This table contains 13 crystals of space group I4_1/amd. Their band gap and volume per atom were computed with r2SCAN+D3(BJ) in the unnamed plane-wave code.

```
crystal  band gap (eV)  volume per atom (Å³)
TaBO4             4.08                 8.794
NbBO4             3.15                 8.819
MoB               0.00                10.172
HfSiO4            6.03                10.712
HfGeO4            5.10                11.535
IrO2              0.00                11.974
PaYO4             3.25                12.769
ThSiO4            5.64                13.393
HfO2              5.03                13.936
HfSiS4            2.06                20.590
NaBiS2            1.02                22.854
HfSiSe4           1.15                24.195
AuBr              2.14                27.972
```

For the 8 crystals that contain oxygen, the mean band gap amounts to 4.04 eV. For all others it is 1.27 eV. Within this set, the band gap gives no clear indication of the volume per atom.